For 7 point defects in crystals that contain carbon, the defect formation energy and outward shift of the neighbours were computed with rev-vdW-DF2 in VASP, and the results appear in the table.

```
crystal   crystal structure                                            defect  defect formation energy (eV)  mean outward shift of neighbours (Å)
MnC2S2N2                P-1                 N-on-C antisite, cell of 28 atoms                         0.004                                  0.17
WC                      R3m         C vacancy (site 1 of 2), cell of 27 atoms                         0.022                                 -0.02
SiC                   P-6m2  Si-on-C antisite (site 1 of 2), cell of 36 atoms                         2.492                                 -0.05
H6C6Br3N             P2_1/m         H vacancy (site 3 of 5), cell of 31 atoms                         2.794                                  0.08
BiC2O3                 C2/m         O vacancy (1-fold site), cell of 35 atoms                         3.977                                 -0.27
ZrC                     R3m        Zr vacancy (site 2 of 2), cell of 27 atoms                         5.004                                  0.14
C                      Fmmm                       C vacancy, cell of 23 atoms                         7.855                                  0.02
```

No crystal in the table exceeded the outward shift of the neighbours of the N-on-C antisite in MnC2S2N2, which came to 0.17 Å, and none fell below the -0.27 Å of the O vacancy in BiC2O3. The defect formation energies did not follow the outward shifts of the neighbours in any evident way. The defects were neutral, and their energies referred to atoms exchanged with the pure elements.